The calculations cover 9 crystals of space group I-42d. They were run with mBJ in VASP 6.6.1. The table collects the resulting minimum direct gaps. The atomic positions and cells had already been relaxed with r2SCAN. Unlike the other columns, the mean atomic mass is not computed. It is taken from the formula.

<table>
<tr><th>crystal</th><th>minimum direct gap (eV)</th><th>mean atomic mass (u)</th></tr>
<tr><td>InCuSe2</td><td>0.422</td><td>84.1</td></tr>
<tr><td>GaCuSe2</td><td>1.018</td><td>72.8</td></tr>
<tr><td>GaAgSe2</td><td>1.523</td><td>83.9</td></tr>
<tr><td>InAlN2</td><td>2.395</td><td>42.5</td></tr>
<tr><td>LiAlTe2</td><td>3.174</td><td>72.3</td></tr>
<tr><td>MgZnO2</td><td>3.854</td><td>30.4</td></tr>
<tr><td>LiAlSe2</td><td>4.141</td><td>48.0</td></tr>
<tr><td>LiAlS2</td><td>4.932</td><td>24.5</td></tr>
<tr><td>LiAlO2</td><td>7.469</td><td>16.5</td></tr>
</table>

Crystals with a larger minimum direct gap mostly have a lower mean atomic mass. This is a tendency, not a strict rule. Compare GaAgSe2 with GaCuSe2. The minimum direct gap of GaAgSe2 is larger, 1.523 eV against 1.018 eV. But the mean atomic mass of GaAgSe2 is higher, 83.9 u against 72.8 u.